## Volume per atom and band gap for a set of crystals that contain oxygen

The table below gives the volume per atom and band gap of 12 crystals that contain oxygen, calculated with PBE in SIESTA. The mean atomic mass in the table is not a result of the calculations. It follows directly from the formula.

| crystal | structure | volume per atom (Å³) | band gap (eV) | mean atomic mass (u) |
|---|---|---|---|---|
| W2MoO9 | P4/mmm | 14.084 | 0.000 | 50.64 |
| Mo2Pb3O7 | I4/mmm | 14.240 | 0.000 | 77.12 |
| KLiTa2O6 | Cmmm | 12.670 | 2.098 | 50.39 |
| Zn2Cd2GePbO8 | Pmm2 | 13.329 | 0.000 | 54.53 |
| Mg3CdO4 | Pm | 13.524 | 1.683 | 31.17 |
| TiGaO3 | cubic perovskite | 11.661 | 0.000 | 33.12 |
| Al2O3 | Fdd2 | 8.626 | 4.176 | 20.39 |
| LaSn2PbO6 | R32 | 15.088 | 0.000 | 67.95 |
| Sr4ZrHf2SnO12 | P2/m | 14.066 | 3.567 | 55.47 |
| LiNO3 | R-3c | 10.027 | 2.844 | 13.79 |
| NaLiTaO2 | P3m1 | 12.884 | 0.000 | 48.58 |
| Li2MgPbP2O8 | P-3 | 11.253 | 4.723 | 31.09 |

The volume per atom ranges from 8.626 Å³ for Al2O3 to 15.088 Å³ for LaSn2PbO6. There is a general tendency for the mean atomic mass to be higher where the volume per atom is larger. For Mg3CdO4 and KLiTa2O6 the tendency is reversed. The volume per atom is 13.524 Å³ for Mg3CdO4 and 12.670 Å³ for KLiTa2O6, while the mean atomic mass is 31.17 u and 50.39 u, so that the mean atomic mass of Mg3CdO4 is lower despite its larger volume per atom. Although the volume per atom of W2MoO9 and that of Mo2Pb3O7 are almost equal, at 14.084 Å³ and 14.240 Å³, their mean atomic mass differs clearly: 50.64 u against 77.12 u. Band gaps calculated with PBE are usually smaller than measured ones. The densities here are likely to be slightly too low, since PBE usually gives volumes somewhat larger than measured.